We calculated the density and volume per atom of 14 crystals of three elements with PBE, using the unnamed code, and collected the results in the table below. The mean atomic mass is set by the formula alone, not by the calculations.

```
crystal	density (g/cm³)	volume per atom (Å³)	mean atomic mass (u)
HfSn2Te6 (P-31m)	6.5	33.36	131
RbGeBi (P6_3/mmc)	6.3	32.13	122
NaAg2I3 (P6/mmm)	4.6	37.52	103
ScIn2Se2 (R-3m)	5.2	27.74	87
Zn5BiO (F222)	7.0	18.62	79
ZrPdSi4 (P6/mmm)	3.2	26.75	52
Sc3AlP (Pm-3m)	2.8	22.95	39
ZnGeN3 (I4/mcm)	6.0	9.92	36
SrAl3O2 (P6/mmm)	3.2	17.27	33
ScSi4O (P4/mmm)	2.5	19.37	29
ScAl4N (P-6m2)	2.4	19.23	28
Sc3Al13N16 (Cm)	3.2	11.33	22
ScBF6 (Pm-3m)	1.8	19.31	21
Al3BN2 (Cmmm)	2.6	12.84	20
```

The largest volume per atom belongs to NaAg2I3 (37.52 Å³), the smallest volume per atom to ZnGeN3 (9.92 Å³). On the whole, the mean atomic mass and the volume per atom rise together, though not in every case. ZnGeN3 and ScBF6 are an exception. ZnGeN3 has a higher mean atomic mass than ScBF6 (36 u and 21 u), but a smaller volume per atom (9.92 Å³ and 19.31 Å³). In the table, 4 crystals contain nitrogen. Their mean volume per atom is 13.33 Å³, compared with 25.50 Å³ for the rest.